# Ionisation energy and electron affinity across films with (110) faces

For 8 films with (110) faces, the ionisation energy and electron affinity given here were computed with RPBE+D3, using GPAW 26.7.0. Structural relaxation was done separately, with PBEsol, prior to the calculations reported here.

```
crystal       crystal structure                    film  ionisation energy (eV)  electron affinity (eV)
Rb3I2Br(110)             P4/mmm                  12.1 Å                     5.0                    1.50
MgO(110)              rock salt                  13.4 Å                     4.5                    2.33
BaTe(110)             rock salt                  19.7 Å                     3.9                    2.51
InAs(110)           zinc blende                   4.3 Å                     5.0                    3.38
SiO2(110)                 I-42d                   7.1 Å                     7.7                    3.54
In2SbP(110)                   –  8 Å, Sb at the surface                     4.1                    3.57
InP(110)                      –   8 Å, P at the surface                     5.2                    3.76
AlSb(110)           zinc blende                  17.4 Å                     4.8                    4.08
```

The highest ionisation energy in the set belongs to SiO2(110) (7.7 eV), and the lowest belongs to BaTe(110) (3.9 eV). No consistent pattern links the ionisation energy to the electron affinity among these crystals. Although SiO2(110) and In2SbP(110) are almost equal in electron affinity (3.54 eV and 3.57 eV), they differ markedly in ionisation energy (7.7 eV and 4.1 eV).